The table lists the maximum atomic spin moments of 14 crystals of four elements, as calculated with PBEsol+U in VASP. Prior to these calculations, the structures were relaxed with PBE. Mean atomic masses are taken from the formulas and are not results of the calculations.

```
crystal     structure  mean atomic mass (u)  max. spin moment of an atom (μB)
GdMgHgPt        F-43m                   144                             6.928
KEuAl2Au2          Cm                   106                             6.751
Mn2InCuTe4      I-42m                   100                             4.464
NaMn2InTe4      I-42m                    95                             4.483
LiMn2InTe4      I-42m                    93                             4.478
CrAgSeS           R3m                    68                             3.173
Ru2SnPbO6      P4/mmm                    62                             1.011
Hf2TiTaO8       P-4m2                    59                             0.705
CoGeSnO4           Pm                    45                             2.652
SrCaRu2O6       Fm-3m                    43                             1.172
RbKMnF4          I4mm                    36                             4.683
MnFeAs2O6          Cm                    36                             4.365
MnFeP2O6           Cm                    27                             4.637
MnFeC2O6          R-3                    23                             4.657
```

Among the listed crystals, the maximum atomic spin moment is largest for GdMgHgPt, at 6.928 μB, and smallest for Hf2TiTaO8, at 0.705 μB. No clear relation between mean atomic mass and maximum atomic spin moment is seen in this table. The 7 crystals that contain oxygen have a mean maximum atomic spin moment of 2.743 μB, the others one of 4.994 μB.